For each of 12 films that contain platinum the table gives mean nearest-neighbour distance and surface energy from PBEsol calculations run in Quantum ESPRESSO 7.5.

```
crystal        crystal structure    film  mean nearest-neighbour distance (Å)  surface energy (J/m²)
CoNiPt(11-20)               P3m1   6.5 Å                               2.3994                   2.40
TiPtGe(110)         half-Heusler   6.3 Å                               2.5075                   2.17
Cu3Pt(311)            Cu3Au type   4.4 Å                               2.4649                   2.08
Cu4Pt(10-11)                R-3m   9.1 Å                               2.4699                   1.91
AgPt(11-20)                 R-3m   8.3 Å                               2.6925                   1.88
PtP2(001)                   Pa-3  11.4 Å                               2.2353                   1.69
PdPtGe2(010)              Pmn2_1  11.4 Å                               2.4880                   1.55
YPt(010)                    Pnma   9.0 Å                               2.8181                   1.53
InPt2As(100)              Pmn2_1   3.7 Å                               2.5155                   0.92
PdPtTe4(001)              P2_1/c   9.8 Å                               2.6840                   0.46
PtI2(010)                 P2_1/c  12.8 Å                               2.5766                   0.45
K4NiPt(11-20)               R-3m  10.7 Å                               3.1549                   0.24
```

In this table, a higher surface energy usually comes with a smaller mean nearest-neighbour distance. Not every pair fits. Although the surface energy of TiPtGe(110) is higher than that of PtP2(001) (2.17 J/m², 1.69 J/m²), its mean nearest-neighbour distance, 2.5075 Å, is larger than the 2.2353 Å of PtP2(001). AgPt(11-20) is another exception: its surface energy is higher than that of InPt2As(100) (1.88 J/m² against 0.92 J/m²), yet its mean nearest-neighbour distance, 2.6925 Å, is larger than the 2.5155 Å of InPt2As(100). K4NiPt(11-20) has the largest mean nearest-neighbour distance in the table (3.1549 Å), and PtP2(001) has the smallest mean nearest-neighbour distance (2.2353 Å).